Crystals of space group Imma: calculated net spin moments per atom

Calculations with PBE, run in VASP, gave the net spin moments per atom of 8 crystals of space group Imma, which are listed in the table. No calculation was needed for the mean atomic mass, which followed from the formula.

| crystal | net moment per atom (μB) | mean atomic mass (u) |
|---|---|---|
| ZrNbMn | 0.09 | 79.7 |
| AlCuSnO4 | 0.02 | 39.0 |
| La3Ni5Ge | 0.00 | 87.0 |
| Li2NbMnO4 | 0.59 | 28.2 |
| MnAg2Sn2 | 0.00 | 101.6 |
| ZnCrAlS4 | 0.43 | 38.9 |
| GaFe2O4 | 0.07 | 35.1 |
| LaNi3Si2 | 0.00 | 61.9 |

Crystals with a larger net spin moment per atom mostly had a lower mean atomic mass. Against this tendency, ZrNbMn had a larger net spin moment per atom than AlCuSnO4 (0.09 μB against 0.02 μB) but a mean atomic mass that was higher (79.7 u against 39.0 u).